## Results for crystals of space group P4/mmm: bulk modulus and Poisson's ratio

The table lists 17 crystals of space group P4/mmm together with their bulk modulus and Poisson's ratio. All values were calculated with r2SCAN in the unnamed plane-wave code.

| crystal | bulk modulus (GPa) | Poisson's ratio |
|---|---|---|
| Li2MgAg | 35 | 0.3218 |
| Li5HfAs2N | 68 | 0.2013 |
| YCd4SbO4 | 88 | 0.3319 |
| Al3Ag | 98 | 0.2911 |
| ZrAg | 107 | 0.3860 |
| Ca3MgO4 | 122 | 0.2130 |
| Hf2AlCu | 125 | 0.3195 |
| AgAu | 129 | 0.3949 |
| Ti2Al5Mo | 131 | 0.2664 |
| Hf2SiC | 161 | 0.2313 |
| Ta2AlCu | 178 | 0.3175 |
| Nb3GeO8 | 180 | 0.3172 |
| ZrTiPb2O6 | 181 | 0.2805 |
| NbAl2Ir | 192 | 0.3212 |
| Nb5WMo4 | 228 | 0.3456 |
| ZrTiC2 | 238 | 0.2028 |
| TiMoC2 | 311 | 0.2129 |

- Put the Poisson's ratio column next to the bulk modulus column and no pattern appears. In this set there is no clear link between them.
- Of all the crystals here, AgAu has the highest Poisson's ratio, with 0.3949. The lowest Poisson's ratio is found for Li5HfAs2N, with 0.2013.
- For the Poisson's ratio, a mean of 0.2157 holds for the 3 crystals that contain carbon, and a mean of 0.3077 for the others.
- Ca3MgO4 and TiMoC2 have nearly the same Poisson's ratio, 0.2130 and 0.2129. Their values of bulk modulus, however, differ clearly: 122 GPa against 311 GPa.